Calculated values of the outward shift of the neighbours, maximum gap near the Fermi level, maximum shift of a host atom and defect formation energy are reported for 9 point defects in crystals that contain tungsten. The unnamed code was used throughout, with r2SCAN as the method.

```
crystal   crystal structure                                                           defect  mean outward shift of neighbours (Å)  max. gap near the Fermi level (eV)  max. shift of a host atom (Å)  defect formation energy (eV)
W4SeS7                    –                 S vacancy (site 1 of 3), sheet, cell of 35 atoms                                 −0.03                               1.347                            0.1                          3.12
NiWO4                  P2/c                               W-on-Ni antisite, cell of 24 atoms                                 −0.02                               1.115                            0.1                          1.23
W2MoS6                    –        S vacancy (next to 2 Mo and 1 W), sheet, cell of 26 atoms                                 −0.02                               0.980                            0.1                          3.07
WSeS                      –                        S-on-Se antisite, sheet, cell of 36 atoms                                 −0.01                               1.776                            0.0                         −0.55
W4S3O5                    –                 O vacancy (site 3 of 4), sheet, cell of 35 atoms                                  0.00                               0.960                            0.1                          4.53
WMoS4                     –                        Mo-on-W antisite, sheet, cell of 36 atoms                                  0.00                               1.721                            0.0                         −0.20
W2MoSeS5                  –  S-on-W antisite (next to 5 S and 1 Se), sheet, cell of 27 atoms                                  0.06                               0.424                            0.1                          6.08
SrW2O6                 C2/m                                      W vacancy, cell of 26 atoms                                  0.14                               3.955                            0.5                          0.09
MgZnW2O8                 P2                        W vacancy (site 2 of 2), cell of 23 atoms                                  0.19                               1.578                            0.4                         17.96
```

On the whole, crystals with a higher defect formation energy are found to have a smaller maximum gap near the Fermi level. An exception is found for the W vacancy in MgZnW2O8 and the S vacancy in W2MoS6. The defect formation energy of the W vacancy in MgZnW2O8 is higher (17.96 eV against 3.07 eV), yet its maximum gap near the Fermi level is larger (1.578 eV against 0.980 eV). Only neutral defects are treated here. Their energies are referenced to the pure elements, with which atoms are exchanged.